## Crystals that contain cadmium and their calculated band gaps

Below are calculated values of the band gaps for 9 crystals that contain cadmium, obtained with HSE03 in VASP. The crystal structures had been relaxed beforehand with PBE. The mean atomic mass needs no calculation, as it follows from the formula alone.

```
crystal,band gap (eV),mean atomic mass (u)
CdHg2Te3 (P3m1),0.000,149.4
ZnCdTe2 (P3m1),1.312,108.2
CdTe (wurtzite),1.219,120.0
RbCd2Hg2As3 (P-4m2),0.000,117.0
MgCd2Se2S (Imm2),1.965,73.2
CdPb3Te3S (Pmm2),0.776,143.6
Al2CdS4 (I-4),3.614,42.1
Mg3CdTe3S (Pmm2),1.982,75.0
MgCdS2 (P4/mmm),1.023,50.2
```

The band gap and the mean atomic mass broadly move in opposite directions: a larger band gap usually comes with a lower mean atomic mass. ZnCdTe2 and MgCdS2 go against this tendency: with a band gap of 1.312 eV, ZnCdTe2 exceeds MgCdS2 (1.023 eV) in this respect, yet its mean atomic mass, 108.2 u, is higher than that of MgCdS2, 50.2 u. The mean band gap is 1.872 eV among the 5 crystals that contain sulfur and 0.633 eV among those that do not.